**Table of electron affinity and ionisation energy for sheets that contain tellurium**

We calculated the electron affinity and ionisation energy of 11 sheets that contain tellurium with PBEsol+D3, using GPAW, and collected the results in the table below. For the structures, we relied on a prior relaxation with PBE+D3(BJ).

```
crystal                       form  electron affinity (eV)  ionisation energy (eV)
Sb2Te3                    3 layers                    4.21                     4.5
Sb2Te2Se                  3 layers                    4.30                     4.6
As2Te3                    2 layers                    4.25                     4.7
Bi2Sb4Te9                 2 layers                    4.19                     4.7
Bi2TeSe2                  2 layers                    4.90                     5.5
BiSbTe2Se  turned 180°, Te over Sb                    4.30                     4.8
BiSbTeSe2                 2 layers                    4.60                     5.1
BiSbTe3                   2 layers                    4.23                     4.7
AlInTe3               single layer                    4.73                     4.8
Bi3SbTe6                  2 layers                    4.23                     4.8
InTe                      3 layers                    4.03                     4.7
```

There is a tendency for a higher ionisation energy to come with a larger electron affinity, with some exceptions. The trend does not hold for Bi3SbTe6 and Sb2Te2Se. The ionisation energy is 4.8 eV for Bi3SbTe6 and 4.6 eV for Sb2Te2Se, while the electron affinity is 4.23 eV for Bi3SbTe6, which is smaller than the 4.30 eV of Sb2Te2Se. Likewise, InTe has a higher ionisation energy than Sb2Te3 (4.7 eV vs. 4.5 eV) but an electron affinity that is smaller (4.03 eV vs. 4.21 eV). Among the 4 crystals that contain selenium, the mean electron affinity comes to 4.53 eV. The other crystals reach a mean of 4.27 eV. The electron affinity is largest for Bi2TeSe2 (4.90 eV) and smallest for InTe (4.03 eV).